Calculated ionisation energy, surface energy, band gap and electron affinity of films with (100) faces

We look at the ionisation energy, surface energy, band gap and electron affinity of 9 films with (100) faces. The numbers are calculated, not measured. The method is PBEsol, and the program is VASP.

```
crystal          crystal structure    film  ionisation energy (eV)  surface energy (J/m²)  band gap (eV)  electron affinity (eV)
BaLa2Cl8(100)                 C2/m   8.4 Å                     7.5                   0.22           4.06                     3.4
TaAlO4(100)                   C2/m  17.4 Å                     7.6                   1.57           3.70                     3.9
Sr2TiO4(100)                I4/mmm   3.9 Å                     4.3                   0.87           3.02                     1.2
GaAlN2(100)                 Pmn2_1   7.9 Å                     5.8                   2.15           2.22                     3.6
ZrSi3O8(100)                  Cmmm   9.1 Å                     6.8                   1.20           1.93                     4.9
Te8Se(100)                      C2   7.4 Å                     4.9                   0.20           0.76                     4.1
NbCrO4(100)                  I-4m2   3.9 Å                     5.1                   0.68           0.46                     4.6
Sc2GeTe3Se(100)               Imm2  14.3 Å                     4.7                   0.28           0.35                     4.3
Ga5As2P3(100)                   C2   4.4 Å                     4.8                   1.27           0.18                     4.6
```

BaLa2Cl8(100) has the largest band gap here, 4.06 eV. Ga5As2P3(100) has the smallest, 0.18 eV. The electron affinity and the band gap tend to move in opposite directions. A larger electron affinity mostly comes with a smaller band gap. Compare ZrSi3O8(100) with Sc2GeTe3Se(100). The electron affinity of ZrSi3O8(100) is larger, 4.9 eV against 4.3 eV. But the band gap of ZrSi3O8(100) is larger, 1.93 eV against 0.35 eV.